**Table of crystals that contain fluorine with effective hole mass and band gap**

Below are effective hole mass and band gap for 7 crystals that contain fluorine. All numbers come from our own LDA calculations in VASP 6.6.1. The structures come from an earlier relaxation with PBEsol, a different method from the one used here. Measured band gaps are usually larger than those calculated with LDA. Some of these crystals exist only on paper, and calculations like these do not show which of them can be made.

\begin{tabular}{lrrr}
\hline
crystal & structure & hole mass (mₑ) & band gap (eV) \\
\hline
Ba3In2O5F2 & I4/mmm & 0.782 & 1.76 \\
TlHClF & Ima2 & 0.946 & 2.58 \\
Ba3Y2O5F2 & I4/mmm & 1.081 & 3.55 \\
Ba3Sc2O5F2 & I4/mmm & 1.880 & 3.91 \\
LaOF & R-3m & 2.148 & 4.17 \\
RbBe2BO3F2 & R32 & 2.487 & 5.80 \\
YOF & R-3m & 2.646 & 4.88 \\
\hline
\end{tabular}

The table shows the band gap mostly following the effective hole mass: larger effective hole mass, larger band gap. Compare YOF with RbBe2BO3F2: the effective hole mass of YOF is larger (2.646 mₑ against 2.487 mₑ), and still its band gap is smaller, at 4.88 eV against 5.80 eV. RbBe2BO3F2 has the largest band gap in the table, at 5.80 eV, and Ba3In2O5F2 the smallest, at 1.76 eV. The 3 crystals that contain barium have a mean band gap of 3.07 eV. The others average 4.36 eV.